### Crystals that contain lithium and their calculated formation energy, minimum direct gap and mean nearest-neighbour distance

Below are calculated values of the formation energy, minimum direct gap and mean nearest-neighbour distance for 9 crystals that contain lithium, obtained with revPBE in GPAW 26.7.0. The mean atomic mass is not a result of the calculations but follows directly from the formula.

<table>
<tr><th>crystal</th><th>structure</th><th>formation energy (eV/atom)</th><th>minimum direct gap (eV)</th><th>mean atomic mass (u)</th><th>mean nearest-neighbour distance (Å)</th></tr>
<tr><td>Li2TaPO6</td><td>R3</td><td>-2.092</td><td>3.780</td><td>32</td><td>1.8243</td></tr>
<tr><td>Li2TaNbO6</td><td>R3</td><td>-2.495</td><td>3.550</td><td>38</td><td>1.9497</td></tr>
<tr><td>LiTaO3</td><td>R3c</td><td>-2.544</td><td>3.645</td><td>47</td><td>1.9730</td></tr>
<tr><td>LiTaO3</td><td>R-3</td><td>-2.521</td><td>4.460</td><td>47</td><td>1.9881</td></tr>
<tr><td>LiTaO3</td><td>C2/c</td><td>-2.523</td><td>4.236</td><td>47</td><td>1.9918</td></tr>
<tr><td>Li2TaSbO6</td><td>R3</td><td>-2.016</td><td>3.359</td><td>41</td><td>1.9962</td></tr>
<tr><td>Ba2NaLiPd2H6</td><td>P-3m1</td><td>-0.373</td><td>1.710</td><td>44</td><td>2.0669</td></tr>
<tr><td>LiBeAs</td><td>P6_3/mmc</td><td>-0.447</td><td>1.886</td><td>30</td><td>2.4399</td></tr>
<tr><td>LiInTe2</td><td>P-4m2</td><td>-0.655</td><td>0.855</td><td>94</td><td>2.8195</td></tr>
</table>

LiInTe2 stands out with the largest mean nearest-neighbour distance, 2.8195 Å, whereas the smallest value, 1.8243 Å, is found for Li2TaPO6. There is a general tendency for the mean nearest-neighbour distance to be smaller where the minimum direct gap is larger. LiTaO3 (C2/c) and Li2TaNbO6 go against this tendency: with a minimum direct gap of 4.236 eV, LiTaO3 (C2/c) exceeds Li2TaNbO6 (3.550 eV) in this respect, yet its mean nearest-neighbour distance, 1.9918 Å, is larger than that of Li2TaNbO6, 1.9497 Å.

Some of these crystals exist only on paper, and calculations like these do not show which of them can be made.